Calculated maximum atomic spin moment and work function of films with (111) faces

Each row of the table below is one of 6 films with (111) faces. The columns give the maximum atomic spin moment and work function, which we calculated with r2SCAN in the unnamed plane-wave code. The structures used here came from an earlier relaxation with PBE.

| crystal | crystal structure | film | max. spin moment of an atom (μB) | work function (eV) |
|---|---|---|---|---|
| MnPt3(111) | Cu3Au type | 4.5 Å | 4.3 | 5.13 |
| Fe3Ge(111) | Cu3Au type | 10.5 Å | 2.8 | 4.70 |
| Ni3Pt(111) | – | 8 Å, Pt at the surface | 1.0 | 4.83 |
| MnNi6Pt(111) | – | 8 Å, Mn at the surface | 3.9 | 5.00 |
| FeNi6Pt(111) | – | 8 Å, Fe at the surface | 3.3 | 5.10 |
| GaFe3(111) | Cu3Au type | 4.2 Å | 2.9 | 4.77 |

When we sorted the crystals by work function, the maximum atomic spin moment mostly rose along with it: where the work function was larger, the maximum atomic spin moment was usually larger too. Not all crystals followed this. Compared with Fe3Ge(111), Ni3Pt(111) had a larger work function, 4.83 eV against 4.70 eV, and still a smaller maximum atomic spin moment, 1.0 μB against 2.8 μB. The work function was largest for MnPt3(111) at 5.13 eV and smallest for Fe3Ge(111) at 4.70 eV.